Crystals that contain oxygen: maximum zone-centre phonon frequency without LO shift and band gap

Here we look at 8 crystals that contain oxygen. For each one, the table gives the maximum zone-centre phonon frequency without LO shift and band gap, calculated with PBE using CP2K 2026.2. With PBE, calculated band gaps are usually smaller than the measured ones. These results don't tell us which crystals can be made in practice. Some of the crystals here exist only on paper.

```
crystal               max. phonon at Γ, no LO shift (cm⁻¹)  band gap (eV)
LuScO3 (R32)                                         606.4            4.3
MgO (zinc blende)                                    477.6            3.1
Lu2Hf2O7 (Fd-3m)                                     793.1            3.0
La2GaInO6 (R-3)                                      624.3            2.9
HfSeO (half-Heusler)                                 248.6            1.0
AlInCu2O4 (P-3m1)                                    718.2            0.5
Ti2O (CdI2 type)                                     480.4            0.0
Sr2SnPbO6 (P4/mmm)                                   663.2            0.0
```

The highest maximum zone-centre phonon frequency without LO shift belongs to Lu2Hf2O7 (793.1 cm⁻¹), and the lowest to HfSeO (248.6 cm⁻¹). The band gap does not follow the maximum zone-centre phonon frequency without LO shift in any clear way for these crystals. MgO and Ti2O have nearly the same maximum zone-centre phonon frequency without LO shift (477.6 cm⁻¹ and 480.4 cm⁻¹), but clearly different values of the band gap: 3.1 eV and 0.0 eV.